### Calculated bulk modulus and formation energy for a set of crystals of space group P3m1

Below are 10 crystals of space group P3m1 with their bulk modulus and formation energy. The values were calculated with revPBE, using SIESTA.

| crystal | bulk modulus (GPa) | formation energy (eV/atom) |
|---|---|---|
| YAlN2 | 128 | -1.28 |
| Al3P2N | 92 | -0.61 |
| Pb2SeS | 29 | -0.59 |
| Al3As2P | 70 | -0.55 |
| ZnSiN2 | 155 | -0.46 |
| MgSnAs2 | 40 | -0.26 |
| MgSnP2 | 48 | -0.24 |
| MgSnN2 | 104 | -0.21 |
| WMoN2 | 275 | -0.20 |
| GaInSb2 | 37 | -0.15 |

The formation energy ranges from -1.28 eV/atom for YAlN2 to -0.15 eV/atom for GaInSb2. Sorting by formation energy does not sort the bulk modulus in any recognizable way. Of the crystals, 3 contain aluminium. Their mean formation energy is -0.81 eV/atom, that of the others -0.30 eV/atom. With one element replaced by the next down its group, the formation energy falls throughout: MgSnN2 -0.21 eV/atom, MgSnP2 -0.24 eV/atom, MgSnAs2 -0.26 eV/atom.